We ran PBE calculations in SIESTA 5.4.2 for 11 films with (11-20) faces. The table shows the resulting minimum direct gap and ionisation energy. Geometries were taken from an earlier relaxation with PBEsol.

| crystal | crystal structure | film | minimum direct gap (eV) | ionisation energy (eV) |
|---|---|---|---|---|
| ZnS(11-20) | P6_3mc | 9.5 Å | 3.014 | 6.2 |
| Zn2TeS(11-20) | R3m | 6.1 Å | 2.067 | 5.5 |
| GaInAs2(11-20) | P3m1 | 4.1 Å | 1.798 | 5.3 |
| MgZnHgTe3(11-20) | P3m1 | 6.7 Å | 1.814 | 5.2 |
| GaAlAs2(11-20) | R3m | 12.0 Å | 1.384 | 5.0 |
| Ge(11-20) | P6_3/mmc | 6.0 Å, H-capped | 2.457 | 4.9 |
| GeSn(11-20) | P3m1 | 4.3 Å, H-capped | 1.979 | 4.9 |
| ScGaN2(11-20) | P3m1 | 5.0 Å | 1.676 | 4.1 |
| HfSiC2(11-20) | P3m1 | 8.2 Å | 0.622 | 3.4 |
| ZrSiC2(11-20) | R3m | 6.6 Å | 0.875 | 3.3 |
| YScAlN3(11-20) | P3m1 | 9.5 Å | 1.414 | 2.9 |

The minimum direct gap is largest for ZnS(11-20), with 3.014 eV, and smallest for HfSiC2(11-20), with 0.622 eV. The ionisation energy and the minimum direct gap mostly go together: a higher ionisation energy usually means a larger minimum direct gap.

GaInAs2(11-20) is an exception. Its ionisation energy is higher than that of Ge(11-20) (5.3 eV against 4.9 eV), but its minimum direct gap is smaller (1.798 eV against 2.457 eV). Of the crystals, 3 contain zinc. Their mean minimum direct gap is 2.298 eV, against 1.526 eV for the others.